Below are 9 point defects in crystals that contain zinc. For each, maximum atomic spin moment and maximum gap near the Fermi level were calculated with PBE, using Quantum ESPRESSO.

| crystal | crystal structure | defect | max. spin moment of an atom (μB) | max. gap near the Fermi level (eV) |
|---|---|---|---|---|
| ZnGeO3 | R-3 | 25% Ga | 0.12 | 2.1 |
| MgZnSi2O6 | R3 | 25% Ga | 0.13 | 3.8 |
| Mg2ZnO3 | P-3m1 | Zn vacancy, cell of 23 atoms | 0.22 | 3.3 |
| ZnSiN2 | P3m1 | Cu-doped, cell of 36 atoms | 0.31 | 0.3 |
| ZnBeO2 | I-42d | Au-doped, cell of 40 atoms | 0.35 | 1.2 |
| MgZn2O3 | P6_3mc | N-doped, cell of 36 atoms | 0.48 | 1.2 |
| MgZnO2 | Cm | 8.33% N | 0.54 | 1.0 |
| MgZn3O4 | P-4m2 | Ni-doped, cell of 32 atoms | 1.50 | 0.3 |
| ZnCr2S4 | spinel | Mg-doped, cell of 28 atoms | 2.71 | 0.3 |

Where the maximum gap near the Fermi level is larger, the maximum atomic spin moment is mostly smaller. Compare N-doped MgZn2O3 and Cu-doped ZnSiN2. For N-doped MgZn2O3, the maximum gap near the Fermi level is 1.2 eV, for Cu-doped ZnSiN2 it is 0.3 eV. So the maximum gap near the Fermi level of N-doped MgZn2O3 is larger. But the maximum atomic spin moment of N-doped MgZn2O3, 0.48 μB, is larger than that of Cu-doped ZnSiN2, 0.31 μB.